For 9 crystals of space group R-3m, this entry gives elastic constant C33 and band gap as obtained from PBE+D3(BJ) calculations in GPAW 26.7.0.

| crystal | C33 (GPa) | band gap (eV) |
|---|---|---|
| MgBr2 | 23.51 | 4.4 |
| MgI2 | 22.74 | 3.3 |
| CdBr2 | 21.82 | 2.8 |
| CdI2 | 22.01 | 2.0 |
| GaS | 40.59 | 1.4 |
| Bi2S3 | 39.89 | 0.5 |
| In2S3 | 40.84 | 0.5 |
| Sb | 53.59 | 0.0 |
| As | 64.44 | 0.0 |

In this set the elastic constant C33 is highest for As (64.44 GPa) and lowest for CdBr2 (21.82 GPa). The band gap and the elastic constant C33 mostly move in opposite directions in this table. Against the trend, MgBr2 combines a larger band gap than CdBr2 (4.4 eV versus 2.8 eV) with a higher elastic constant C33 (23.51 GPa versus 21.82 GPa).